## Data on crystals that contain gallium: minimum direct gaps

Calculated with MGGAC in VASP, the minimum direct gaps of 14 crystals that contain gallium are set out below. The geometries were taken from an earlier relaxation with r2SCAN. Unlike the other values, the mean atomic mass is fixed by the formula and was not calculated.

```
crystal,structure,minimum direct gap (eV),mean atomic mass (u)
GaAl3N4,P3m1,4.31,26
Al2GaN3,P4/nmm,3.63,28
AlGa2P3,I-4m2,2.54,43
Ga3AsP2,Imm2,2.46,58
GaN,zinc blende,2.46,42
Al2GaInN4,Amm2,2.40,37
AlGa2As3,I-4m2,2.32,65
Al2GaInP4,Amm2,2.28,45
Ga5As4P,Imm2,2.19,68
Al2Ga2InAs5,Imm2,2.06,68
GaAs,zinc blende,2.05,72
GaAgO2,P3m1,1.98,52
Ga2Te5,I4/m,1.82,111
AlGa2Sb3,I-4m2,1.59,89
```

Crystals with a higher mean atomic mass tend to have a smaller minimum direct gap. One departure from the tendency involves Ga5As4P and GaAgO2. Although Ga5As4P has the higher mean atomic mass of the two, at 68 u against 52 u, its minimum direct gap of 2.19 eV is larger than the 1.98 eV of GaAgO2. The minimum direct gap drops with every step down the group, as the series AlGa2P3 2.54 eV, AlGa2As3 2.32 eV, AlGa2Sb3 1.59 eV shows. Of the crystals listed, GaAl3N4 has the largest minimum direct gap (4.31 eV) and AlGa2Sb3 the smallest minimum direct gap (1.59 eV). For the 4 crystals that contain nitrogen, the minimum direct gap averages 3.20 eV. The remaining entries average 2.13 eV.